These are my PBEsol results from the unnamed code for 12 crystals that contain gallium, listing the volume per atom, density, band gap and minimum optical phonon frequency of each.

<table>
<tr><th>crystal</th><th>volume per atom (Å³)</th><th>density (g/cm³)</th><th>band gap (eV)</th><th>min. optical phonon at Γ (cm⁻¹)</th></tr>
<tr><td>Ga3As2N (I-4m2)</td><td>18.297</td><td>5.64</td><td>0.000</td><td>63.95</td></tr>
<tr><td>Ti2GaMo (P4/mmm)</td><td>15.343</td><td>7.07</td><td>0.000</td><td>166.55</td></tr>
<tr><td>Ta3GaRu2 (P4/mmm)</td><td>15.857</td><td>14.22</td><td>0.000</td><td>64.82</td></tr>
<tr><td>Al3Ga2InSb6 (P3m1)</td><td>29.827</td><td>4.94</td><td>0.000</td><td>26.30</td></tr>
<tr><td>AlGaIn2AsN3 (Cm)</td><td>15.362</td><td>5.99</td><td>0.000</td><td>52.26</td></tr>
<tr><td>GaCuHg2S4 (I-4)</td><td>21.506</td><td>6.40</td><td>0.000</td><td>36.98</td></tr>
<tr><td>GaAuTe2 (I4/mcm)</td><td>23.203</td><td>9.34</td><td>0.000</td><td>-70.87</td></tr>
<tr><td>AlGaCu2Te4 (I-4)</td><td>26.797</td><td>5.69</td><td>0.653</td><td>56.62</td></tr>
<tr><td>GaAlN2 (P4/mmm)</td><td>8.866</td><td>5.84</td><td>1.065</td><td>224.37</td></tr>
<tr><td>Ga5InN6 (R3)</td><td>11.993</td><td>6.32</td><td>1.345</td><td>120.50</td></tr>
<tr><td>AlGa7N8 (P-4m2)</td><td>11.261</td><td>5.78</td><td>1.915</td><td>87.44</td></tr>
<tr><td>AlGa2InO6 (R3)</td><td>10.131</td><td>6.18</td><td>2.635</td><td>147.76</td></tr>
</table>

The volume per atom and the minimum optical phonon frequency run against each other fairly well: a larger volume per atom mostly means a lower minimum optical phonon frequency, with some exceptions. I'd point to Ga3As2N and AlGaIn2AsN3 as one exception. The volume per atom is 18.297 Å³ for Ga3As2N and 15.362 Å³ for AlGaIn2AsN3, while the minimum optical phonon frequency is 63.95 cm⁻¹ for Ga3As2N and 52.26 cm⁻¹ for AlGaIn2AsN3, so the minimum optical phonon frequency of Ga3As2N is higher despite its larger volume per atom. Of all the entries, GaAlN2 comes out with the highest minimum optical phonon frequency (224.37 cm⁻¹), while the lowest minimum optical phonon frequency belongs to GaAuTe2 (-70.87 cm⁻¹). The negative values in the phonon table are imaginary frequencies, written with a minus sign by convention. They tell me the structure is unstable in this form.